# Calculated mean nearest-neighbour distance, band gap and minimum optical phonon frequency of crystals of space group P6_3mc

This page collects calculated mean nearest-neighbour distance, band gap and minimum optical phonon frequency for 10 crystals of space group P6_3mc. The calculations were carried out in the unnamed code at the PBE+D3(BJ) level. Unlike the other columns, the mean atomic mass follows directly from the formula.

| crystal | mean nearest-neighbour distance (Å) | band gap (eV) | mean atomic mass (u) | min. optical phonon at Γ (cm⁻¹) |
|---|---|---|---|---|
| SnSeS | 2.710 | 0.000 | 77 | -65.68 |
| ReTeS | 2.498 | 0.000 | 115 | 23.86 |
| ReSeS | 2.434 | 0.000 | 99 | 24.86 |
| TiTeS | 2.536 | 0.000 | 69 | 21.05 |
| ZnIn2S4 | 2.445 | 0.263 | 60 | 18.43 |
| MoSeS | 2.444 | 0.683 | 69 | 32.95 |
| InS | 2.533 | 0.751 | 73 | 14.01 |
| GaInS2 | 2.442 | 0.972 | 62 | 21.13 |
| AlS | 2.310 | 1.401 | 30 | 19.15 |
| GaS | 2.341 | 1.541 | 51 | 15.52 |

A tendency can be seen for the band gap to be smaller in crystals whose mean nearest-neighbour distance is larger. This does not hold for every pair. InS has a larger mean nearest-neighbour distance than ReSeS (2.533 Å against 2.434 Å), but a larger band gap (0.751 eV against 0.000 eV). For SnSeS, a mean nearest-neighbour distance of 2.710 Å is calculated, which is the largest in the table. The smallest mean nearest-neighbour distance is that of AlS, 2.310 Å. Negative values in the phonon table stand for imaginary frequencies, which means that the structure is not stable in this form.